We calculated the net spin moments per atom of 17 crystals of space group Cmmm. The calculations used r2SCAN+rVV10 and were run in VASP. The structures used here were relaxed with PBEsol before these calculations were made. The mean atomic mass column is not computed. It is fixed by the chemical formula.

| crystal | net moment per atom (μB) | mean atomic mass (u) |
|---|---|---|
| NbVSe4 | 0.29 | 77 |
| La3Al2RuO9 | 0.03 | 48 |
| InFe2 | 0.00 | 76 |
| GdCoNi4 | 1.71 | 75 |
| HfTi2CrN4 | 0.21 | 48 |
| TiTaO4 | 0.13 | 49 |
| NiAg | 0.22 | 83 |
| CoCu | 0.89 | 61 |
| CoW5 | 0.38 | 163 |
| AlFe2B2 | 0.59 | 32 |
| Fe2Sn | 0.00 | 77 |
| Co2NiPt | 1.24 | 93 |
| CrNi5 | 0.77 | 58 |
| CrPt5 | 0.55 | 171 |
| HfVO4 | 0.17 | 49 |
| La3Al2FeO9 | 0.12 | 45 |
| CrCu5 | 0.67 | 62 |

The data give no clear trend between the mean atomic mass and the net spin moment per atom. A similar mean atomic mass does not mean a similar net spin moment per atom. InFe2 has 76 u and GdCoNi4 has 75 u, but their net spin moments per atom are 0.00 μB and 1.71 μB.